Using the unnamed code at the PBE level, we have calculated the net spin moment per atom, band gap and mean nearest-neighbour distance of 6 crystals that contain zinc. The results are collected in the table below.

```
crystal    structure  net moment per atom (μB)  band gap (eV)  mean nearest-neighbour distance (Å)
ZnCdCu2F8       Cmme                       0.2            1.0                                1.978
Zn3Cu2O5        Imm2                       0.2            0.0                                1.982
MnZnO2            P1                       0.0            0.0                                2.004
Nd2ZnO4       I4/mmm                       0.9            0.0                                2.095
ZnCo4Pb        P-6m2                       0.9            0.0                                2.408
CeZnAgAs2       P3m1                       0.2            0.0                                2.705
```

The mean nearest-neighbour distance is largest for CeZnAgAs2, at 2.705 Å, and smallest for ZnCdCu2F8, at 1.978 Å. A larger band gap is, for the most part, accompanied by a smaller mean nearest-neighbour distance.